Computed lattice parameter a and formation energy for crystals with the spinel structure that contain sulfur

For 10 crystals with the spinel structure that contain sulfur, we calculated the lattice parameter a and formation energy with PBE, using GPAW, and the results are collected in the table below.

```
crystal   a (Å)  formation energy (eV/atom)
Ni2CuS4   9.604                     -0.3226
CuIr2S4   9.929                     -0.3825
Co2CuS4   9.496                     -0.4353
ZnCo2S4   9.640                     -0.5289
Cr2CuS4   9.856                     -0.6550
ZnCr2S4  10.032                     -0.7820
Na2WS4   11.210                     -0.7981
ZnAl2S4  10.093                     -1.0318
Ti2CuS4  10.030                     -1.1749
Lu2CdS4  11.119                     -1.6554
```

Of all the entries, Na2WS4 reaches the largest lattice parameter a, 11.210 Å, whereas Co2CuS4 shows the smallest, 9.496 Å. There is a broad tendency for the formation energy to be lower in crystals whose lattice parameter a is larger. An exception is CuIr2S4: its lattice parameter a is larger than that of ZnCo2S4 (9.929 Å against 9.640 Å), yet its formation energy is higher (-0.3825 eV/atom against -0.5289 eV/atom). Another case that runs against the trend involves Na2WS4 and Ti2CuS4. Although the lattice parameter a of Na2WS4 is larger (11.210 Å versus 10.030 Å), its formation energy (-0.7981 eV/atom) is higher than that of Ti2CuS4 (-1.1749 eV/atom). Of the entries, 5 crystals contain copper, and their mean lattice parameter a is 9.783 Å, whereas the remaining crystals average 10.419 Å.